The table we put together listed the surface energy, work function and density of states near the Fermi level of 8 films with (0001) faces, all calculated with PBEsol in CP2K 2026.2.

| crystal | crystal structure | film | surface energy (J/m²) | work function (eV) | DOS within 0.2 eV of the Fermi level (states/eV per atom) |
|---|---|---|---|---|---|
| LuAl3(0001) | P6_3/mmc | 9.2 Å | 1.4 | 4.09 | 0.6 |
| Hf(0001) | hcp | 12.5 Å | 1.9 | 4.48 | 1.1 |
| Ni3S2(0001) | R32 | 7.0 Å | 1.6 | 5.39 | 1.1 |
| PtIr3(0001) | P6_3/mmc | 4.5 Å | 2.3 | 5.66 | 1.3 |
| Li2AgP(0001) | P6_3/mmc | 11.4 Å | 0.5 | 1.99 | 0.1 |
| In3Ni2(0001) | P-3m1 | 5.3 Å | 1.1 | 4.46 | 0.7 |
| Ti(0001) | P6/mmm | 6.5 Å | 2.1 | 3.18 | 1.3 |
| VSi2(0001) | P6_422 | 6.3 Å | 2.4 | 4.36 | 0.7 |

For surface energy, the range ran from 0.5 J/m² for Li2AgP(0001) up to 2.4 J/m² for VSi2(0001). We saw density of states near the Fermi level follow surface energy in the main, so that a higher surface energy usually went with a higher density of states near the Fermi level. VSi2(0001) and Hf(0001) were among the cases that broke the trend. With 2.4 J/m², VSi2(0001) had a surface energy that was higher than the 1.9 J/m² of Hf(0001), and still its density of states near the Fermi level of 0.7 states/eV per atom was lower than the 1.1 states/eV per atom of Hf(0001).